Computed band gap and formation energy of crystals of space group Cmcm that contain oxygen

For 14 crystals of space group Cmcm that contain oxygen, the band gap and formation energy were computed at the LDA level with CP2K. The values are given in the table. The column for mean atomic mass followed from the composition alone and did not depend on the calculations. As is common for LDA, the calculated band gaps were expected to fall below measured values.

| crystal | band gap (eV) | formation energy (eV/atom) | mean atomic mass (u) |
|---|---|---|---|
| CaSO4 | 6.0 | −2.513 | 22.69 |
| Al2O3 | 4.8 | −3.125 | 20.39 |
| ZrAl2O5 | 4.7 | −3.436 | 28.15 |
| BiPO4 | 3.6 | −2.095 | 50.66 |
| TiAl2O5 | 3.0 | −3.369 | 22.73 |
| MgTi2O5 | 2.8 | −3.293 | 25.00 |
| Sn3SO6 | 2.3 | −1.450 | 48.42 |
| CdAgPO4 | 0.9 | −1.683 | 45.04 |
| CrPO4 | 0.6 | −2.360 | 24.49 |
| MgCo2O4 | 0.3 | −1.679 | 29.45 |
| VCrO4 | 0.2 | −2.453 | 27.82 |
| CrNiO4 | 0.0 | −1.653 | 29.11 |
| VCdO3 | 0.0 | −2.002 | 42.27 |
| CaCo2O4 | 0.0 | −1.822 | 31.71 |

The formation energy tended to rise with the mean atomic mass. Against this tendency, the mean atomic mass of BiPO4 (50.66 u) exceeded that of CrNiO4 (29.11 u), while the formation energy of BiPO4, at −2.095 eV/atom, was lower than that of CrNiO4, at −1.653 eV/atom. The trend was likewise not followed by ZrAl2O5 relative to CaSO4. The mean atomic mass was 28.15 u for ZrAl2O5 and 22.69 u for CaSO4, while the formation energy was −3.436 eV/atom for ZrAl2O5 and −2.513 eV/atom for CaSO4, so a higher mean atomic mass was paired with a formation energy that was lower. For ZrAl2O5 and VCrO4, the mean atomic mass was almost equal (28.15 u against 27.82 u), whereas the formation energy differed clearly (−3.436 eV/atom against −2.453 eV/atom). Of the crystals listed, Sn3SO6 had the highest formation energy (−1.450 eV/atom) and ZrAl2O5 the lowest (−3.436 eV/atom).